I ran PW91 calculations in GPAW for 9 crystals of two elements, and the table gives their Young's modulus, elastic constant C12 and minimum direct gap.

| crystal | structure | Young's modulus (GPa) | C12 (GPa) | minimum direct gap (eV) |
|---|---|---|---|---|
| ZnO | zinc blende | 112 | 118.65 | 0.665 |
| MgO | rock salt | 283 | 91.11 | 4.564 |
| BAs | zinc blende | 287 | 64.83 | 3.278 |
| AlP | zinc blende | 119 | 61.65 | 3.073 |
| ZnS | zinc blende | 87 | 56.91 | 1.995 |
| GaP | zinc blende | 123 | 56.07 | 1.448 |
| InP | zinc blende | 81 | 47.10 | 0.437 |
| ZnTe | zinc blende | 59 | 34.26 | 1.091 |
| CdTe | wurtzite | 36 | 29.28 | 0.615 |

Of the crystals in the table, MgO has the largest minimum direct gap, at 4.564 eV, and InP has the smallest minimum direct gap, at 0.437 eV. The minimum direct gap and the Young's modulus tend to move together in this set: crystals with a larger minimum direct gap usually have a higher Young's modulus. MgO does not follow this: its minimum direct gap is larger than that of BAs (4.564 eV against 3.278 eV), yet its Young's modulus is lower (283 GPa against 287 GPa). Along AlP 3.073 eV, GaP 1.448 eV, InP 0.437 eV, where one element moves down its group, the minimum direct gap falls step by step.